Computed effective electron mass and minimum direct gap of selected crystals of space group Pm

The table lists the effective electron mass and minimum direct gap of 18 crystals of space group Pm, calculated with GLLB-SC in GPAW. Geometries come from an earlier relaxation with PBE. Mean atomic mass: from the formula, not computed.

\begin{tabular}{lrrr}
\hline
crystal & electron mass (mₑ) & minimum direct gap (eV) & mean atomic mass (u) \\
\hline
ZrSi5N8 & 1.1 & 4.7 & 24.55 \\
YGaH2O4 & 0.4 & 5.9 & 28.08 \\
HfSi5N8 & 0.9 & 5.1 & 30.78 \\
ScGa2BN4 & 0.3 & 3.6 & 31.41 \\
Zr3Si3N8 & 0.8 & 3.8 & 33.57 \\
Na2SbH2Cl & 0.3 & 1.7 & 34.20 \\
Al2GaInN4 & 0.2 & 2.8 & 36.82 \\
ZrHfTi2O8 & 1.4 & 6.0 & 41.12 \\
Si2Ge3PbN8 & 0.3 & 2.4 & 42.38 \\
TaNb2AsO10 & 1.2 & 3.8 & 42.98 \\
MgZn3SeS3 & 0.2 & 3.3 & 49.45 \\
Hf3Si3N8 & 0.6 & 4.0 & 52.27 \\
Mg4Te2SeS & 0.3 & 3.4 & 57.93 \\
Zn8Te3Se3S2 & 0.1 & 1.1 & 75.43 \\
Zn4Te2SeS & 0.1 & 0.9 & 78.47 \\
Ge3SnTe2SeS & 0.4 & 1.3 & 87.85 \\
Cd3HgSe2S2 & 0.1 & 1.0 & 94.99 \\
MgZn2CdTe4 & 0.1 & 1.7 & 97.23 \\
\hline
\end{tabular}

Zn4Te2SeS sits at the bottom in minimum direct gap with 0.9 eV. ZrHfTi2O8 sits at the top with 6.0 eV. A larger effective electron mass mostly goes with a larger minimum direct gap in this table. Ge3SnTe2SeS has a larger effective electron mass than MgZn3SeS3 (0.4 mₑ against 0.2 mₑ). Its minimum direct gap is nevertheless smaller: 1.3 eV against 3.3 eV. TaNb2AsO10 compared with YGaH2O4 is an exception too. Although the effective electron mass of TaNb2AsO10 is larger (1.2 mₑ against 0.4 mₑ), its minimum direct gap is smaller: 3.8 eV against 5.9 eV. Averaged over the 3 crystals that contain oxygen, the minimum direct gap is 5.2 eV. Averaged over the others, it is 2.7 eV.